Distance to the site's neighbours and change in volume per atom of point defects in crystals that contain silicon from calculation

This table gives the distance to the site's neighbours and change in volume per atom of 10 point defects in crystals that contain silicon. Every value was computed with PBEsol using VASP.

```
crystal,crystal structure,defect,mean distance to neighbours (Å),change in volume (%)
CoNiSi2,Pmn2_1,"25% Sb, −1.5% biaxial strain in the (100) plane",2.5690,9.04
Si3SnC4,P3m1,25% N,1.9002,-1.03
CoNi3Si8,Cmmm,12.5% Ge,2.5617,2.19
ZnSiH2O4,Pm,"Al-doped, cell of 32 atoms",1.9217,0.72
Si9Ge,R3m,11.1% P,2.3352,-0.99
Mg2SiSnO6,R3,"Al-doped, cell of 40 atoms",1.9798,-0.42
W2MoSi6,C222,"Nb-doped, cell of 36 atoms",2.6267,0.60
MgZnSi2As4,I-4,12.5% Ga,2.4386,0.58
Si3Ge2SnN8,Pm,"Ga-doped, cell of 28 atoms",1.8941,0.93
Si3C2,R3m,6.25% B,1.6441,1.04
```

At 9.04 %, the change in volume per atom of CoNiSi2 with 25% Sb is the largest listed. Si3SnC4 with 25% N sits at the other end with -1.03 %. Comparing distance to the site's neighbours with change in volume per atom across the entries reveals no clear pattern. Close in distance to the site's neighbours, at 2.5690 Å and 2.5617 Å, the crystals CoNiSi2 with 25% Sb and CoNi3Si8 with 12.5% Ge still differ markedly in change in volume per atom, with 9.04 % and 2.19 %.